For 7 crystals of space group P-62m, the Poisson's ratio and elastic constant C11 were computed at the PET-MAD-S 1.6 level with UPET. The results are collected in the table.

\begin{tabular}{lrr}
\hline
crystal & Poisson's ratio & C11 (GPa) \\
\hline
TaAs & 0.382 & 142 \\
LaGaPt & 0.351 & 100 \\
TaP & 0.340 & 180 \\
CaZrAg2Pb2 & 0.339 & 93 \\
Ga2InHg3C3 & 0.320 & 188 \\
HfRhSi & 0.267 & 325 \\
TaN & 0.239 & 493 \\
\hline
\end{tabular}

The highest elastic constant C11 in the table is found for TaN (493 GPa), the lowest for CaZrAg2Pb2 (93 GPa). Where the elastic constant C11 is higher, the Poisson's ratio is, as a rule, lower.

An exception is formed by TaAs and CaZrAg2Pb2: the elastic constant C11 of TaAs (142 GPa) is higher than that of CaZrAg2Pb2 (93 GPa), yet its Poisson's ratio (0.382) is higher than that of CaZrAg2Pb2 (0.339). Along TaN 493 GPa, TaP 180 GPa, TaAs 142 GPa, where only one element changes down a group of the periodic table, the elastic constant C11 decreases steadily.